## Results for crystals that contain iridium: maximum atomic spin moments

We start with 6 crystals that contain iridium. Their maximum atomic spin moments were calculated with PW91 in SIESTA 5.4.2, and the table shows the results. The structures themselves come from an earlier relaxation with PBE, not from the method used for the properties. Do not mistake the mean atomic mass for a computed property, because it comes straight from the formula of each crystal.

| crystal | structure | mean atomic mass (u) | max. spin moment of an atom (μB) |
|---|---|---|---|
| Ba2SrIrO6 | Fm-3m | 65.0 | 1.449 |
| Cs4PtIrF12 | P-3m1 | 63.7 | 0.665 |
| Mn6CoIrN2 | Fm-3m | 60.9 | 1.889 |
| Mn6NiIrN2 | Fm-3m | 60.9 | 2.904 |
| Ba2CaIrO6 | Fm-3m | 60.3 | 1.368 |
| Ba2MgIrO6 | Fm-3m | 58.7 | 1.277 |

Mn6NiIrN2 stands out with the largest maximum atomic spin moment in the table (2.904 μB), while the smallest maximum atomic spin moment belongs to Cs4PtIrF12 (0.665 μB). If you compare the mean atomic mass with the maximum atomic spin moment crystal by crystal, no clear trend appears. The series Ba2MgIrO6 1.277 μB, Ba2CaIrO6 1.368 μB, Ba2SrIrO6 1.449 μB shows a group trend: as the element that changes moves down its group, the maximum atomic spin moment grows step by step.